Calculated maximum zone-centre phonon frequency without LO shift, minimum optical phonon frequency and mean nearest-neighbour distance of crystals of space group P6_3/mmc

For this numerical experiment the maximum zone-centre phonon frequency without LO shift, minimum optical phonon frequency and mean nearest-neighbour distance of 13 crystals of space group P6_3/mmc were calculated with PBEsol, using VASP, and the results are collected in the following table.

| crystal | max. phonon at Γ, no LO shift (cm⁻¹) | min. optical phonon at Γ (cm⁻¹) | mean nearest-neighbour distance (Å) |
|---|---|---|---|
| KAuTe | 129 | 28.94 | 3.01 |
| SrInSn | 164 | 34.79 | 3.05 |
| BaS | 184 | 62.42 | 3.06 |
| CaInAs | 220 | 37.44 | 3.05 |
| Rh | 253 | 95.51 | 2.67 |
| Ni3Sb | 267 | 104.42 | 2.56 |
| RbNiCl3 | 293 | 42.26 | 2.58 |
| Ni | 311 | 104.67 | 2.45 |
| MoAs | 314 | 102.49 | 2.53 |
| KLiS2 | 423 | -77.59 | 2.57 |
| CuInS2 | 445 | 11.77 | 2.24 |
| LiInC | 541 | -215.76 | 2.38 |
| Zn4Ga2O7 | 649 | 37.88 | 1.96 |

At the upper end of the mean nearest-neighbour distance values stands BaS with 3.06 Å, and at the lower end stands Zn4Ga2O7 with 1.96 Å. A general tendency emerges from the data, in that a lower maximum zone-centre phonon frequency without LO shift is usually found in crystals with a larger mean nearest-neighbour distance. One pair that departs from this trend is BaS and KAuTe. Although the mean nearest-neighbour distance of BaS is larger (3.06 Å compared with 3.01 Å), its maximum zone-centre phonon frequency without LO shift of 184 cm⁻¹ is higher than the 129 cm⁻¹ found for KAuTe.

As recorded in the phonon table that follows, imaginary frequencies are written as negative values. Whenever one appears, the structure cannot be regarded as stable in its present form.